### Calculated net spin moment per atom, mean nearest-neighbour distance and density of crystals of space group P-3m1

The table lists the calculated net spin moment per atom, mean nearest-neighbour distance and density of 7 crystals of space group P-3m1, obtained with r2SCAN in the unnamed code.

| crystal | net moment per atom (μB) | mean nearest-neighbour distance (Å) | density (g/cm³) |
|---|---|---|---|
| Mn3Ga2InNi6 | 1.214 | 2.478 | 8.48 |
| CrAg2O2 | 0.552 | 2.069 | 7.64 |
| FeCoSi | 1.000 | 2.390 | 7.40 |
| Zn2NiO3 | 0.000 | 2.113 | 6.92 |
| Eu3Te2S | 3.500 | 3.129 | 6.49 |
| CdCu2SnO4 | 0.070 | 1.900 | 6.08 |
| KErH2 | 0.755 | 2.538 | 4.33 |

Of all entries, Mn3Ga2InNi6 has the highest density and KErH2 the lowest density, with 8.48 g/cm³ and 4.33 g/cm³. Across the table, the net spin moment per atom gives no clear indication of the density.